I computed electron affinity and band gap for 7 films with (110) faces with HSE03, using VASP. The results are in the table. All structures had been relaxed with PBE first.

| crystal | crystal structure | film | electron affinity (eV) | band gap (eV) |
|---|---|---|---|---|
| Li3As(110) | Fm-3m | 6.5 Å | 3.3 | 1.2 |
| RbKIBr(110) | P4/mmm | 14.1 Å | 1.6 | 4.8 |
| GaSb(110) | zinc blende | 13.2 Å | 3.9 | 0.9 |
| MgO(110) | rock salt | 10.5 Å | 2.4 | 3.2 |
| BN(110) | zinc blende | 5.1 Å | 3.5 | 3.7 |
| CsRbClF(110) | P4mm | 12.6 Å | 1.1 | 5.6 |
| YScN2(110) | P4/mmm | 11.8 Å | 2.8 | 0.9 |

Crystals with a larger band gap mostly have a smaller electron affinity. Compare BN(110) and YScN2(110). The band gap of BN(110) is larger (3.7 eV against 0.9 eV), but its electron affinity, 3.5 eV, is larger than that of YScN2(110), 2.8 eV. The electron affinity is largest for GaSb(110), with 3.9 eV, and smallest for CsRbClF(110), with 1.1 eV.